For this table we took 7 crystals of two elements and ran PW91+SOC calculations in GPAW 26.7.0 to get their minimum direct gaps. The structures we used had already been relaxed with PBEsol, a different method from the one used here. The mean atomic mass in the table was not a calculated result. It followed directly from the formula.

| crystal | structure | minimum direct gap (eV) | mean atomic mass (u) |
|---|---|---|---|
| SiO2 | P6_222 | 5.9 | 20.0 |
| SiC | wurtzite | 4.0 | 20.0 |
| GeO2 | P6_222 | 3.3 | 34.9 |
| SnO2 | P6_222 | 2.1 | 50.2 |
| SiGe | zinc blende | 1.6 | 50.4 |
| SnC | wurtzite | 0.9 | 65.4 |
| GaAs | zinc blende | 0.4 | 72.3 |

There was a rough trend the other way round: a larger minimum direct gap tended to come with a lower mean atomic mass. The largest minimum direct gap in the table belonged to SiO2 (5.9 eV), and the smallest minimum direct gap belonged to GaAs (0.4 eV).